Computed minimum direct gap and density for a set of crystals that contain selenium

Listed below are 9 crystals that contain selenium with their minimum direct gap and density, calculated in GPAW 26.7.0 at the PBE level.

```
crystal      structure  minimum direct gap (eV)  density (g/cm³)
CuBiSeO         P4/nmm                      0.3            8.593
Cd3HgSeS3         P3m1                      0.2            5.469
CdSe          P6_3/mmc                      0.4            5.636
BeCd2Te2Se       I-4m2                      0.9            5.400
K2CdSiSe4          I-4                      2.0            3.568
Zn3Se2S         P6_3mc                      1.3            4.780
Mg3ZnSe4          Cmmm                      0.7            4.592
Li2Al2TeSe3         C2                      2.6            3.531
ZnCd3Se3S           Pm                      0.7            5.155
```

As a tendency, the crystals with the larger minimum direct gaps have the lower densities. BeCd2Te2Se and Mg3ZnSe4 depart from this tendency. The minimum direct gap of BeCd2Te2Se is larger (0.9 eV against 0.7 eV), but its density is higher (5.400 g/cm³ against 4.592 g/cm³). CuBiSeO shows the highest density in the table, 8.593 g/cm³. The lowest density, 3.531 g/cm³, belongs to Li2Al2TeSe3.

The calculations say nothing about whether every crystal here can be made. Some have so far existed only on paper.